Crystals of three elements compared by shear modulus and elastic constant C13

This table covers 10 crystals of three elements. Their shear modulus and elastic constant C13 were calculated in MACE at the MACE-MPA-0 level.

| crystal | structure | shear modulus (GPa) | C13 (GPa) |
|---|---|---|---|
| FeCo4Ni3 | P-4m2 | 101.15 | 157.76 |
| Zr2Hf2N3 | R3m | 90.06 | 137.39 |
| Ga4InN5 | I-4 | 86.37 | 114.28 |
| TiVC | P3m1 | 71.36 | 130.05 |
| Fe2NiCu | P4/mmm | 71.27 | 138.19 |
| WGeC2 | R3m | 68.37 | 150.60 |
| Ni4Si3Ge | R3 | 55.21 | 137.23 |
| HfRuN | P3m1 | 47.70 | 112.03 |
| Th2AlAu3 | P-6m2 | 34.23 | 75.75 |
| Zn3Te2Se | P-3m1 | 24.84 | 38.07 |

Of all entries, FeCo4Ni3 has the highest elastic constant C13, at 157.76 GPa, and Zn3Te2Se the lowest, at 38.07 GPa. Crystals with a higher shear modulus tend to have a higher elastic constant C13 as well. Ga4InN5 runs against this trend: its shear modulus is higher than that of WGeC2 (86.37 GPa against 68.37 GPa), yet its elastic constant C13, at 114.28 GPa, is lower than the 150.60 GPa of WGeC2. For the 3 crystals that contain nickel, the mean elastic constant C13 is 144.39 GPa, compared with 108.31 GPa for all other entries.